With PBE in VASP, the volume per atom and density were calculated for 11 crystals of space group P-4m2. The table collects the results.

| crystal | volume per atom (Å³) | density (g/cm³) |
|---|---|---|
| Pt2C | 13.53 | 16.45 |
| Ir3Sn | 17.84 | 16.18 |
| Zr2BeMo3 | 17.49 | 7.58 |
| SnC3 | 10.40 | 6.18 |
| Ge2TeO3 | 16.29 | 5.45 |
| NbIn2S3 | 21.28 | 5.45 |
| In2SbAs | 33.14 | 5.34 |
| Cd3Te5 | 38.23 | 5.29 |
| ZnBe3Te4 | 24.38 | 5.13 |
| Mg3TeSe2 | 29.08 | 3.41 |
| Na3H2 | 29.39 | 0.80 |

At the top end of the volume per atom range stands Cd3Te5 with 38.23 Å³. The bottom end is SnC3 with 10.40 Å³. On the whole, volume per atom and density move in opposite directions: where the volume per atom is larger, the density tends to be lower. Not every pair follows this. Ir3Sn has a larger volume per atom than SnC3, 17.84 Å³ against 10.40 Å³, yet its density is higher: 16.18 g/cm³ against 6.18 g/cm³. Although each atom of Ir3Sn takes up more room than in SnC3, Ir3Sn has the higher density. Its mean atomic mass of 173.8 u, compared with 38.7 u, explains this fully. In2SbAs and ZnBe3Te4 form a further exception. The volume per atom of In2SbAs, 33.14 Å³, is larger than the 24.38 Å³ of ZnBe3Te4, whereas the density of In2SbAs, 5.34 g/cm³, is higher than the 5.13 g/cm³ of ZnBe3Te4. In2SbAs is the denser of the two even though its volume per atom is larger. The reason is that its atoms are heavier on average, with a mean atomic mass of 106.6 u against 75.4 u for ZnBe3Te4.

Densities here are usually slightly too low, because PBE gives volumes slightly larger than measured.